# Calculated minimum optical phonon frequency, density, maximum zone-centre phonon frequency without LO shift and band gap for crystals that contain bromine

This table gives computed minimum optical phonon frequency, density, maximum zone-centre phonon frequency without LO shift and band gap for 15 crystals that contain bromine. The calculations used PBE+D3(BJ) as implemented in VASP 6.6.1.

\begin{tabular}{lrrrr}
\hline
crystal & min. optical phonon at Γ (cm⁻¹) & density (g/cm³) & max. phonon at Γ, no LO shift (cm⁻¹) & band gap (eV) \\
\hline
BeBrCl (Ima2) & 50.4 & 2.8 & 649 & 5.78 \\
BeBr2 (Ibam) & 50.6 & 3.6 & 590 & 5.34 \\
Cs2BrCl (P4/mmm) & 37.2 & 4.2 & 121 & 4.64 \\
BeIBr (Ima2) & 37.8 & 3.9 & 547 & 4.46 \\
CaHBr (P4/nmm) & 85.8 & 3.5 & 1021 & 3.85 \\
Zn2BrCl3 (P3m1) & 18.7 & 4.0 & 267 & 3.21 \\
HfCdBr6 (R3) & 37.0 & 5.1 & 196 & 2.81 \\
Zr2BrN2Cl (Pmm2) & 55.7 & 4.4 & 645 & 1.83 \\
ZrTiBr2N2 (Pmm2) & 51.9 & 4.6 & 675 & 1.04 \\
NbAlBr2N2 (Pm) & 84.6 & 4.9 & 730 & 1.04 \\
NbAlAs2Br2 (Pm) & 47.9 & 5.0 & 328 & 0.23 \\
Zn2AsBr (P3m1) & 30.2 & 4.7 & 258 & 0.00 \\
Hg2AsBr (R3m) & 15.3 & 7.2 & 186 & 0.00 \\
In2IBrO2 (P4mm) & -70.3 & 6.2 & 560 & 0.00 \\
LiAsBr4 (R-3m) & -50.1 & 4.6 & 244 & 0.00 \\
\hline
\end{tabular}

In most cases, the crystals with a higher density have a smaller band gap. HfCdBr6 and LiAsBr4 run against this trend. HfCdBr6 has the higher density (5.1 g/cm³ against 4.6 g/cm³). Yet its band gap is larger (2.81 eV against 0.00 eV). The phonon frequencies are tabulated below. A negative value represents an imaginary mode. Such a mode means the structure is not stable in this form.